# Films with (010) faces that contain arsenic: band gap, ionisation energy and electron affinity

We look at the band gap, ionisation energy and electron affinity of 8 films with (010) faces that contain arsenic. The numbers are calculated, not measured. The method is HSE06@PBE, and the program is GPAW. Before these calculations, all structures had been relaxed with PBEsol.

```
crystal          crystal structure    film  band gap (eV)  ionisation energy (eV)  electron affinity (eV)
Ga5AsP4(010)                    Cm   3.9 Å          2.513                    5.94                    3.42
AlGaIn2As4(010)                 Cm  10.4 Å          1.404                    5.35                    3.95
AlAsN2O(010)                    Cc  11.6 Å          3.644                    7.30                    3.66
Ga2AsN(010)                     Cm  10.7 Å          2.071                    5.72                    3.65
Ga3As2P(010)                  Imm2  11.8 Å          1.575                    5.37                    3.79
AlGa3SbAs3(010)                 Cm  10.2 Å          1.181                    5.22                    4.04
Al5As4P(010)                    Cm   6.0 Å          0.935                    5.82                    4.89
MgGeAs2(010)                Pna2_1   4.2 Å          1.952                    5.80                    3.85
```

Crystals with a larger electron affinity mostly have a smaller band gap. This is a tendency, not a strict rule. AlAsN2O(010) and Ga5AsP4(010) do not fit the tendency. AlAsN2O(010) has a larger electron affinity (3.66 eV, against 3.42 eV for Ga5AsP4(010)). Its band gap is larger all the same (3.644 eV, against 2.513 eV).

Of all crystals in the table, AlAsN2O(010) has the largest band gap, at 3.644 eV. The smallest band gap belongs to Al5As4P(010), at 0.935 eV. AlAsN2O(010) and Ga2AsN(010) are a useful pair. They share nearly the same electron affinity (3.66 eV and 3.65 eV). Yet their band gap is clearly different (3.644 eV and 2.071 eV).